The table lists elastic constant C12 and minimum optical phonon frequency for 15 crystals that contain oxygen. All values were calculated with PBE in GPAW.

| crystal | structure | C12 (GPa) | min. optical phonon at Γ (cm⁻¹) |
|---|---|---|---|
| ZrPbSeO2 | P4/mmm | 102.7 | −169.3 |
| SrCaSn2O6 | Fm-3m | 77.5 | −211.8 |
| MgZn5O6 | P31m | 103.1 | 98.1 |
| AlCuO2 | R-3m | 73.6 | 147.7 |
| Mg2GeO4 | P-3m1 | 70.8 | 120.1 |
| ZrO2 | P4_2/nmc | 212.4 | 75.5 |
| SiO2 | rutile | 168.9 | 217.4 |
| AlAsO3 | R3m | 106.8 | 248.2 |
| MgCdSn2O6 | R3 | 121.0 | 109.7 |
| Cu3AgSO | R3m | 39.9 | 57.0 |
| KNbO3 | R3m | 69.2 | 172.4 |
| Sr2CaO3 | P-3m1 | 52.4 | 94.0 |
| ScTaO4 | I-4m2 | 95.9 | 102.8 |
| SnO2 | P4_2/mnm | 143.8 | 111.4 |
| SrTi2SnO6 | P4/mmm | 108.8 | −169.2 |

No clear trend links minimum optical phonon frequency to elastic constant C12 in this set. Elastic constant C12 ranges from 39.9 GPa for Cu3AgSO up to 212.4 GPa for ZrO2. Phonon frequencies are listed below, with imaginary frequencies shown as negative values. A structure with any of these is not stable in the form given.